Below are 10 films that contain copper. Their surface energy and density of states near the Fermi level were calculated with PBEsol. The program was FLEUR MaX-R8.1.

```
crystal,crystal structure,film,surface energy (J/m²),DOS within 0.2 eV of the Fermi level (states/eV per atom)
NiCu(110),P4/mmm,5.2 Å,2.339,1.7
Zr2Cu(110),I4/mmm,11.3 Å,1.907,1.0
ZnCuPt2(110),Heusler,4.2 Å,1.764,0.6
Zr3Cu2Rh(100),Cmmm,4.5 Å,1.709,1.3
Al2NiCu(110),P4/mmm,6.1 Å,1.522,0.4
Zn2NiCu(110),Pmmm,10.4 Å,1.481,0.4
AlCu(110),P4/mmm,3.9 Å,1.330,0.4
AlCuAg(100),C2/m,13.1 Å,1.274,0.3
LaInCu2(110),Heusler,9.6 Å,1.092,0.7
Al3Cu(10-10),P-3m1,9.6 Å,0.754,0.3
```

As a rule, a higher surface energy goes with a higher density of states near the Fermi level in this table. Not every pair follows the trend. For Al2NiCu(110), the surface energy is 1.522 J/m² and the density of states near the Fermi level is 0.4 states/eV per atom. For LaInCu2(110), they are 1.092 J/m² and 0.7 states/eV per atom. So Al2NiCu(110) has the higher surface energy but the lower density of states near the Fermi level. The mean surface energy is 1.220 J/m² for the 4 crystals that contain aluminium. It is 1.715 J/m² for the others.